Results for crystals that contain calcium: densities of states near the Fermi level

For 12 crystals that contain calcium, the densities of states near the Fermi level were calculated with PBE using SIESTA. The results are tabulated below. The mean atomic mass in the table was not a calculated result but followed from the formula.

| crystal | mean atomic mass (u) | DOS within 0.2 eV of the Fermi level (states/eV per atom) |
|---|---|---|
| CaHgF3 (R3c) | 59.5 | 0.398 |
| CaGa2 (P6/mmm) | 59.8 | 0.469 |
| SrCaRuO4 (I4mm) | 41.8 | 0.472 |
| CaGa2Sb2 (R-3m) | 84.6 | 0.066 |
| CaFe2AsP (I4mm) | 51.5 | 0.457 |
| CaCdSn (P-62m) | 90.4 | 0.157 |
| CaZn2Sb2 (P-3m1) | 82.9 | 0.029 |
| CaZn5 (P6/mmm) | 61.2 | 0.334 |
| CaPd2As2 (I4/mmm) | 80.6 | 0.388 |
| CaLaAg4Ge4 (C2/m) | 90.1 | 0.310 |
| CaCuO2 (P4/mmm) | 33.9 | 0.185 |
| CaV2C2 (P4mm) | 33.2 | 0.639 |

Across the table, the density of states near the Fermi level ranged from 0.029 states/eV per atom for CaZn2Sb2 to 0.639 states/eV per atom for CaV2C2. Crystals with a higher density of states near the Fermi level mostly had a lower mean atomic mass.

CaGa2 and CaCuO2 went against this tendency. CaGa2 had the higher density of states near the Fermi level (0.469 states/eV per atom against 0.185 states/eV per atom), yet its mean atomic mass (59.8 u) was higher than that of CaCuO2 (33.9 u). The comparison of CaCdSn with CaZn2Sb2 also went against the tendency: with the higher density of states near the Fermi level of the two (0.157 states/eV per atom against 0.029 states/eV per atom), CaCdSn still had the higher mean atomic mass (90.4 u against 82.9 u).